I calculated the bulk modulus and mean nearest-neighbour distance of 17 crystals that contain palladium with EAM, using LAMMPS, and the values are collected in the table below.

\begin{tabular}{lrrr}
\hline
crystal & structure & bulk modulus (GPa) & mean nearest-neighbour distance (Å) \\
\hline
Fe2CoNi4Pd & P4/mmm & 152 & 2.52 \\
Ni4Pd & Immm & 155 & 2.49 \\
NiPd & P4/mmm & 155 & 2.63 \\
NiPd & Imma & 155 & 2.63 \\
NiPd & Pmmn & 158 & 2.57 \\
CoNi2Pd3 & Amm2 & 161 & 2.60 \\
FeCo2Ni2Pd3 & Pm & 165 & 2.57 \\
Fe4CoNiPd2 & R3m & 170 & 2.48 \\
CoNiPd2 & Cm & 173 & 2.58 \\
Fe3Co3Ni3PdPt2 & Pm & 174 & 2.50 \\
Ni8Pd3Pt & C2/m & 174 & 2.56 \\
Fe8Co7Pd & P4/mmm & 184 & 2.46 \\
Co4AgPd3 & R-3m & 186 & 2.66 \\
CoNi2PdPt & Pm & 190 & 2.55 \\
FeNiPdPt & Pmmm & 194 & 2.60 \\
Fe9CoPdPt & Pm & 197 & 2.46 \\
Ni2PdPt2 & Imm2 & 209 & 2.55 \\
\hline
\end{tabular}

As far as I can tell, knowing the mean nearest-neighbour distance of a crystal in this set tells you little about its bulk modulus. I get the highest bulk modulus for Ni2PdPt2 (209 GPa) and the lowest bulk modulus for Fe2CoNi4Pd (152 GPa).